# Band gaps of crystals that contain oxygen

The table below lists band gaps for 10 crystals that contain oxygen. These are calculated values, obtained with PBE+U using Quantum ESPRESSO 7.5. All structures used here come from an earlier relaxation with LDA. The mean atomic mass in the table is not a calculated result. It follows directly from the formula.

```
crystal             mean atomic mass (u)  band gap (eV)
AlAuO2 (R-3m)                       64.0            0.8
Cu2HgO4 (I4_1/amd)                  56.0            0.8
MgHfO3 (P4mm)                       50.2            2.1
AlAgO2 (R-3m)                       41.7            1.7
MgSnO3 (P4mm)                       38.2            1.5
MgZrO3 (P4mm)                       32.7            2.3
AlCuO2 (R-3m)                       30.6            2.5
MgZnO2 (P4/mmm)                     30.4            2.2
MgTiO3 (P4mm)                       24.0            3.3
LiAlO2 (R-3m)                       16.5            4.2
```

The series AlCuO2 2.5 eV, AlAgO2 1.7 eV, AlAuO2 0.8 eV changes one element down a group, and the band gap decreases each time. Crystals with a higher mean atomic mass tend to have a smaller band gap, though this is a tendency rather than a strict rule. The trend does not hold everywhere. MgHfO3 has a higher mean atomic mass than MgSnO3 (50.2 u vs. 38.2 u), and still its band gap (2.1 eV) is larger than that of MgSnO3 (1.5 eV).